The table lists the formation energy, mean nearest-neighbour distance and basal-plane lattice thermal conductivity at 300 K of 18 crystals of three elements, calculated with PET-OMat-S in UPET. The mean atomic mass needs no calculation, since it follows from each formula.

| crystal | structure | formation energy (eV/atom) | mean atomic mass (u) | mean nearest-neighbour distance (Å) | basal-plane lattice thermal conductivity at 300 K (W/(m K)) |
|---|---|---|---|---|---|
| In3AsP2 | I-4m2 | -0.227 | 80.22 | 2.6032 | 34.3 |
| Ga2InN3 | P3m1 | -0.266 | 49.38 | 2.0065 | 74.1 |
| HgCdTe2 | P-4m2 | -0.307 | 142.05 | 2.8754 | 1.7 |
| Ga3InP4 | P-4m2 | -0.357 | 55.99 | 2.4150 | 46.6 |
| InAlN2 | R-3m | -0.366 | 42.45 | 2.1554 | 8.8 |
| MgZn3Te4 | P3m1 | -0.566 | 91.36 | 2.6922 | 9.9 |
| InAlN2 | P3m1 | -0.594 | 42.45 | 1.9675 | 84.3 |
| BaCd2P2 | P-3m1 | -0.594 | 84.82 | 2.8103 | 3.8 |
| MgZn2Te3 | I-4m2 | -0.600 | 89.64 | 2.7087 | 12.6 |
| BaZn2P2 | P-3m1 | -0.654 | 66.01 | 2.6522 | 3.9 |
| ZnCdSe2 | P-4m2 | -0.654 | 83.93 | 2.5481 | 7.1 |
| SrZn2P2 | P-3m1 | -0.701 | 56.07 | 2.5941 | 6.7 |
| YGaN2 | P-4m2 | -0.854 | 46.66 | 2.0908 | 27.2 |
| Al2InN3 | I-4m2 | -0.894 | 35.13 | 1.9600 | 101.6 |
| BaLiAs | P-6m2 | -0.940 | 73.06 | 2.9183 | 2.2 |
| MgMoN2 | P6_3/mmc | -0.954 | 37.07 | 2.1488 | 62.9 |
| ScGaN2 | R3m | -1.015 | 35.67 | 2.0120 | 54.8 |
| Sc2InN3 | I4/mmm | -1.189 | 41.13 | 2.2385 | 14.9 |

At 101.6 W/(m K), the basal-plane lattice thermal conductivity at 300 K of Al2InN3 is the highest in the table. At 1.7 W/(m K), that of HgCdTe2 is the lowest. Basal-plane lattice thermal conductivity at 300 K and mean nearest-neighbour distance mostly change in opposite directions, with higher basal-plane lattice thermal conductivities at 300 K going along with smaller mean nearest-neighbour distances. The trend does not always hold. In3AsP2 has a higher basal-plane lattice thermal conductivity at 300 K than InAlN2 (R-3m) (34.3 W/(m K) against 8.8 W/(m K)), yet its mean nearest-neighbour distance is larger: 2.6032 Å compared with 2.1554 Å. The tendency likewise fails for MgZn2Te3 and SrZn2P2. With 12.6 W/(m K) against 6.7 W/(m K), MgZn2Te3 has the higher basal-plane lattice thermal conductivity at 300 K, while its mean nearest-neighbour distance (2.7087 Å) is larger than that of SrZn2P2 (2.5941 Å).